Basal-plane product of resistivity and mean free path and mean nearest-neighbour distance, calculated with r2SCAN in the unnamed plane-wave code, for 17 crystals of space group I4/mmm. Values are below.

```
crystal   basal-plane product of resistivity and mean free path (×10⁻¹⁶ Ω m²)  mean nearest-neighbour distance (Å)
Zr3Ag                                                                   11.73                                 3.04
ScAu2                                                                   16.12                                 2.87
LaAu2Ge2                                                                19.23                                 2.72
PtRh3                                                                    3.52                                 2.71
Al3Ru2                                                                  13.75                                 2.54
YPd2Si2                                                                 15.05                                 2.54
BaRu2P2                                                                 19.94                                 2.54
Cu2Ru                                                                    4.89                                 2.53
SrRh2P2                                                                 12.61                                 2.53
LaRu2P2                                                                 18.64                                 2.51
NiCu3                                                                    8.66                                 2.50
HfRu2Si2                                                                16.44                                 2.48
Zr3C2N                                                                  13.80                                 2.32
Hf3C2N                                                                  13.36                                 2.29
LaO2                                                                   149.81                                 2.14
Ti3C2N                                                                  11.96                                 2.14
Ti2VC3                                                                  12.04                                 2.10
```

Basal-plane product of resistivity and mean free path shows no clear dependence on mean nearest-neighbour distance in these rows. For basal-plane product of resistivity and mean free path, LaO2 is at the top with 149.81 ×10⁻¹⁶ Ω m² and PtRh3 at the bottom with 3.52 ×10⁻¹⁶ Ω m².

The 3 crystals that contain lanthanum average 62.56 ×10⁻¹⁶ Ω m² in basal-plane product of resistivity and mean free path. The others average 12.42 ×10⁻¹⁶ Ω m². Ti3C2N 11.96 ×10⁻¹⁶ Ω m², Zr3C2N 13.80 ×10⁻¹⁶ Ω m², Hf3C2N 13.36 ×10⁻¹⁶ Ω m². Going down the group, basal-plane product of resistivity and mean free path changes direction along the way.